Results for crystals with the rock-salt structure: band gaps

GPAW was used with HSE06@PBE to calculate the band gaps of 16 crystals with the rock-salt structure. The table gives the results. The geometries were not relaxed in these runs. They had been relaxed with PBEsol before. The mean atomic mass comes from the formula alone. No calculation is needed for it.

| crystal | band gap (eV) | mean atomic mass (u) |
|---|---|---|
| NaH | 4.851 | 12.00 |
| KBr | 5.588 | 59.50 |
| CaSe | 3.074 | 59.52 |
| SrSe | 3.088 | 83.30 |
| BaSe | 2.731 | 108.15 |
| CaS | 3.511 | 36.07 |
| BeS | 1.855 | 20.54 |
| GaN | 1.639 | 41.87 |
| AgI | 1.503 | 117.39 |
| CsBr | 5.559 | 106.41 |
| RbF | 7.795 | 52.23 |
| KI | 4.910 | 83.00 |
| MgO | 6.465 | 20.15 |
| YN | 1.231 | 51.46 |
| NaCl | 6.494 | 29.22 |
| LiH | 3.970 | 3.97 |

The band gap is largest for RbF and smallest for YN. The values are 7.795 eV and 1.231 eV. Sorting by the band gap does not sort the mean atomic mass in any clear way.

Consider CaSe 3.074 eV, SrSe 3.088 eV, BaSe 2.731 eV. Only one element changes, moving down a group. The band gap rises at some steps and falls at others. KBr and CsBr have nearly the same band gap, 5.588 eV and 5.559 eV. Their mean atomic mass differs clearly, 59.50 u against 106.41 u.